## Longitudinal speed of sound, density and Poisson's ratio of crystals of two elements

Each of the 6 crystals of two elements in this table has its longitudinal speed of sound, density and Poisson's ratio given, calculated with PBEsol+U in SIESTA 5.4.2.

```
crystal,structure,longitudinal speed of sound (km/s),density (g/cm³),Poisson's ratio
MgO,rock salt,9.459,3.512,0.1622
MnF2,P4_2/mnm,5.923,3.912,0.3649
NiO,rock salt,7.209,6.769,0.2918
NiO,R-3m,7.469,6.831,0.2798
SnO,rock salt,4.619,6.884,0.3707
ZnO,rock salt,5.854,7.003,0.3280
```

Crystals with a higher density mostly have a lower longitudinal speed of sound. MnF2 and NiO (R-3m) are one counterexample. The density of NiO (R-3m) (6.831 g/cm³) is higher than that of MnF2 (3.912 g/cm³), but the longitudinal speed of sound of NiO (R-3m) (7.469 km/s) is higher than that of MnF2 (5.923 km/s).